Below are the substitution energy, distance to the site's neighbours and change in volume per atom of 14 point defects in crystals that contain carbon. None of these values is measured: each was calculated with r2SCAN, using the unnamed plane-wave code.

```json
[
  {"crystal": "CaC2", "crystal structure": "C2/m", "defect": "N-doped, cell of 24 atoms", "substitution energy (eV)": -1.22, "mean distance to neighbours (Å)": 1.1792, "change in volume (%)": -1.5},
  {"crystal": "Si4GeC3", "crystal structure": "P-43m", "defect": "B-doped, cell of 64 atoms", "substitution energy (eV)": 1.66, "mean distance to neighbours (Å)": 1.8714, "change in volume (%)": -1.1},
  {"crystal": "MoSi5C6", "crystal structure": "Cm", "defect": "N-doped, cell of 36 atoms", "substitution energy (eV)": -2.02, "mean distance to neighbours (Å)": 1.9166, "change in volume (%)": -0.3},
  {"crystal": "GeSn6C5", "crystal structure": "P3m1", "defect": "Al-doped, cell of 36 atoms", "substitution energy (eV)": -2.11, "mean distance to neighbours (Å)": 1.9406, "change in volume (%)": -1.7},
  {"crystal": "TiTaC", "crystal structure": "Imma", "defect": "Nb-doped, cell of 24 atoms", "substitution energy (eV)": 0.29, "mean distance to neighbours (Å)": 2.1960, "change in volume (%)": 0.3},
  {"crystal": "SnC", "crystal structure": "P6_3mc", "defect": "N-doped, cell of 48 atoms", "substitution energy (eV)": -0.21, "mean distance to neighbours (Å)": 2.2071, "change in volume (%)": 0.3},
  {"crystal": "Ta4NbC4", "crystal structure": "I4/m", "defect": "N-doped, cell of 36 atoms", "substitution energy (eV)": -0.72, "mean distance to neighbours (Å)": 2.2241, "change in volume (%)": -0.4},
  {"crystal": "TiTaCN", "crystal structure": "R3m", "defect": "Sb-doped, cell of 28 atoms", "substitution energy (eV)": 6.42, "mean distance to neighbours (Å)": 2.2270, "change in volume (%)": 1.9},
  {"crystal": "ZrNb3C4", "crystal structure": "R-3m", "defect": "Hf-doped, cell of 32 atoms", "substitution energy (eV)": -0.14, "mean distance to neighbours (Å)": 2.3001, "change in volume (%)": -0.3},
  {"crystal": "Zr8CN7", "crystal structure": "C2/m", "defect": "O-doped, cell of 32 atoms", "substitution energy (eV)": -1.61, "mean distance to neighbours (Å)": 2.3718, "change in volume (%)": 0.1},
  {"crystal": "Nb4CN2", "crystal structure": "I-4m2", "defect": "P-doped, cell of 35 atoms", "substitution energy (eV)": 2.88, "mean distance to neighbours (Å)": 2.3904, "change in volume (%)": 2.7},
  {"crystal": "Zr3HfC4", "crystal structure": "Cmmm", "defect": "Y-doped, −2.4% biaxial strain in the (110) plane, cell of 32 atoms", "substitution energy (eV)": 2.31, "mean distance to neighbours (Å)": 2.3908, "change in volume (%)": 0.8},
  {"crystal": "Sc2C", "crystal structure": "CdI2 type", "defect": "Si-doped, cell of 27 atoms", "substitution energy (eV)": 1.95, "mean distance to neighbours (Å)": 2.5411, "change in volume (%)": 4.2},
  {"crystal": "SrC2", "crystal structure": "I4/mmm", "defect": "Y-doped, cell of 24 atoms", "substitution energy (eV)": -0.17, "mean distance to neighbours (Å)": 2.7489, "change in volume (%)": -4.8}
]
```

Crystals with a larger change in volume per atom tend to have a higher substitution energy as well, although the trend is not perfect. The trend does not hold everywhere. Compare N-doped MoSi5C6 and Y-doped SrC2, with a change in volume per atom of -0.3 % and -4.8 % respectively. Although N-doped MoSi5C6 has the larger change in volume per atom, its substitution energy of -2.02 eV is lower than the -0.17 eV found for Y-doped SrC2. Averaged over the 3 crystals that contain nitrogen, the substitution energy is 2.56 eV. The remaining crystals average -0.03 eV. Sb-doped TiTaCN has the highest substitution energy in the table, at 6.42 eV, whereas the lowest substitution energy belongs to Al-doped GeSn6C5, at -2.11 eV.